Computed band gap, volume per atom and density for crystals of three elements

Collected here are the band gap, volume per atom and density of 15 crystals of three elements. None of the values is taken from experiment, since each was obtained in an HSEsol calculation with VASP.

| crystal | structure | band gap (eV) | volume per atom (Å³) | density (g/cm³) |
|---|---|---|---|---|
| KMgF3 | cubic perovskite | 9.6 | 12.390 | 3.227 |
| CoSiGe | half-Heusler | 0.0 | 13.020 | 6.787 |
| TiNiGe | half-Heusler | 0.9 | 14.293 | 6.939 |
| ZnBeS2 | Pmc2_1 | 4.2 | 16.546 | 3.475 |
| GaAuS2 | I-42d | 1.0 | 20.549 | 6.683 |
| Al2TeS | P4/mmm | 0.0 | 20.723 | 4.279 |
| GaCuSe2 | I-42d | 1.4 | 21.350 | 5.662 |
| MgAuSb | half-Heusler | 0.0 | 21.996 | 8.632 |
| Zn3CdSe4 | P-4m2 | 2.0 | 23.620 | 5.487 |
| Zn3HgSe4 | P-4m2 | 1.5 | 23.736 | 6.232 |
| ZnBeTe2 | Pmc2_1 | 2.3 | 24.781 | 5.521 |
| Hg2SeS | P-4m2 | 0.0 | 26.802 | 7.934 |
| CaMg3Se4 | Cm | 3.4 | 27.794 | 3.203 |
| ZnCdTe2 | Pmc2_1 | 1.8 | 30.812 | 5.834 |
| MgCdTe2 | Pmc2_1 | 2.4 | 33.493 | 4.858 |

- The band gap and the density broadly move in opposite directions, so that crystals whose band gap is larger usually have a lower density.
- An exception to the trend appears when Zn3HgSe4 is compared with Al2TeS. The band gap of Zn3HgSe4, 1.5 eV, is larger than that of Al2TeS, 0.0 eV, and still its density is higher, 6.232 g/cm³ against 4.279 g/cm³.
- At the upper end of the density values stands MgAuSb with 8.632 g/cm³, and at the lower end stands CaMg3Se4 with 3.203 g/cm³.